**Computed electron affinity and minimum direct gap for films with (110) faces that contain nitrogen**

For 11 films with (110) faces that contain nitrogen, the electron affinity and minimum direct gap given in the table were obtained from HSE06@PBE calculations performed with GPAW 26.7.0. The crystal structures used in these calculations had previously been relaxed at the PBEsol level.

| crystal | crystal structure | film | electron affinity (eV) | minimum direct gap (eV) |
|---|---|---|---|---|
| BC2N(110) | P222_1 | 7.7 Å | 4.3 | 1.3 |
| Ge2N2O(110) | Cmc2_1 | 19.7 Å | 4.1 | 3.6 |
| InAlN2(110) | P4/mmm | 8.8 Å | 3.0 | 2.6 |
| Si4SbN3O2(110) | – | 9 Å, Sb at the surface | 4.1 | 2.4 |
| Al5In2N7(110) | – | 11 Å, In at the surface | 3.9 | 1.4 |
| In2PN(110) | – | 8 Å, N at the surface | 5.1 | 0.3 |
| AlN(110) | zinc blende | 6.2 Å | 3.0 | 4.0 |
| GaN(110) | zinc blende | 11.3 Å | 3.8 | 2.8 |
| CaGeN2(110) | I-42d | 7.7 Å | 2.2 | 3.2 |
| Ga2InN3(110) | – | 10 Å, In at the surface | 4.3 | 1.2 |
| HfNF(110) | half-Heusler | 5.4 Å | 1.7 | 4.1 |

Across the table, the minimum direct gap generally runs opposite to the electron affinity: where the electron affinity is larger, the minimum direct gap is usually smaller. Not all pairs follow the trend. For Ge2N2O(110), the electron affinity is larger than for InAlN2(110) (4.1 eV against 3.0 eV), while the minimum direct gap of Ge2N2O(110) (3.6 eV) is larger than that of InAlN2(110) (2.6 eV). The minimum direct gap ranges from 0.3 eV for In2PN(110) to 4.1 eV for HfNF(110). A mean minimum direct gap of 1.4 eV is found for the 4 crystals that contain indium, against 3.1 eV for the remaining crystals.